## Calculated values: mean nearest-neighbour distance, phonon-limited resistivity at 300 K and electron mean free path at 300 K of crystals of space group R-3m

For 12 crystals of space group R-3m, the mean nearest-neighbour distance, phonon-limited resistivity at 300 K and electron mean free path at 300 K given below were calculated with PBEsol using the unnamed plane-wave code.

| crystal | mean nearest-neighbour distance (Å) | resistivity from phonons at 300 K (μΩ cm) | electron mean free path at 300 K (nm) |
|---|---|---|---|
| Lu | 3.3393 | 49 | 2.9 |
| Ga2AsP | 2.5679 | 24 | 3.7 |
| Mg2InN | 2.3962 | 29 | 6.3 |
| TiNbC2 | 2.1787 | 16 | 6.4 |
| Li5Cd2 | 2.8101 | 16 | 6.7 |
| Li3Zn2 | 2.6156 | 14 | 7.8 |
| MoB2 | 1.9283 | 9 | 9.9 |
| GeP3 | 2.2916 | 25 | 10.0 |
| Li | 3.0446 | 10 | 10.1 |
| YSi2 | 2.5775 | 15 | 11.3 |
| Li3Ga2 | 2.6375 | 12 | 13.4 |
| W4Mo | 2.7266 | 5 | 15.8 |

Among the crystals listed, Lu has the largest mean nearest-neighbour distance, at 3.3393 Å, and MoB2 the smallest mean nearest-neighbour distance, at 1.9283 Å. In these crystals, the electron mean free path at 300 K and the mean nearest-neighbour distance do not appear to be related in any clear way. The electron mean free path at 300 K hardly distinguishes GeP3 from Li, at 10.0 nm and 10.1 nm, whereas the mean nearest-neighbour distance differs clearly: 2.2916 Å against 3.0446 Å.